The 8 crystals of space group R3 that contain tin below are listed with their mean nearest-neighbour distance and density, computed by GFN1-xTB in tblite. The mean atomic mass is fixed by the formula and does not depend on the calculations.

```
crystal,mean nearest-neighbour distance (Å),density (g/cm³),mean atomic mass (u)
Ge7Sn5,2.52,5.64,91.83
Ge5Sn3,2.55,6.25,89.91
Si3Sn,2.44,3.52,50.74
Ge7Sn,2.49,5.73,78.39
Si6Ge7Sn,2.47,3.99,56.83
Si5SnC6,1.93,3.96,27.60
SiGe4Sn3,2.53,5.89,84.34
Si7Sn,2.43,3.19,39.41
```

The mean nearest-neighbour distance ranges from 1.93 Å for Si5SnC6 to 2.55 Å for Ge5Sn3. A larger mean nearest-neighbour distance mostly goes with a higher mean atomic mass in these crystals. A deviation: Ge5Sn3 has mean nearest-neighbour distance 2.55 Å and mean atomic mass 89.91 u, while Ge7Sn5 has mean nearest-neighbour distance 2.52 Å and mean atomic mass 91.83 u. Although the mean nearest-neighbour distance of Ge5Sn3 is larger, its mean atomic mass is lower.